**Crystals of space group Cm that contain phosphorus: calculated formation energy, minimum direct gap, density and effective hole mass**

This screening covered 8 crystals of space group Cm that contain phosphorus. Their formation energy, minimum direct gap, density and effective hole mass were computed with PBE in VASP and are collected in the table.

| crystal | formation energy (eV/atom) | minimum direct gap (eV) | density (g/cm³) | hole mass (mₑ) |
|---|---|---|---|---|
| AlIn2As2P | -0.3269 | 0.5 | 4.60 | 0.1 |
| Al4GaSbP4 | -0.4572 | 0.7 | 3.13 | 0.4 |
| AlGa2SbP2 | -0.3429 | 0.8 | 4.11 | 0.3 |
| Al2Ga4As3P3 | -0.4269 | 1.0 | 4.05 | 0.2 |
| Al2Ga2InAs2P3 | -0.4113 | 1.1 | 3.99 | 0.2 |
| Al2Ga5InP8 | -0.4294 | 1.2 | 3.69 | 0.3 |
| Al8GaInP10 | -0.5614 | 1.5 | 2.76 | 0.5 |
| Al5GaAs4P2 | -0.5044 | 1.7 | 3.46 | 0.2 |

At the two ends of the formation energy range stand AlIn2As2P, at the top with -0.3269 eV/atom, and Al8GaInP10, at the bottom with -0.5614 eV/atom. In this set, a higher density generally comes with a higher formation energy, although the relation is not strict. The rule does not hold for every pair. Although Al2Ga4As3P3 has the higher density (4.05 g/cm³, compared with 3.99 g/cm³ for Al2Ga2InAs2P3), its formation energy of -0.4269 eV/atom is lower than the -0.4113 eV/atom of Al2Ga2InAs2P3. It is worth remembering that PBE usually gives slightly larger volumes than measured, and therefore slightly low densities.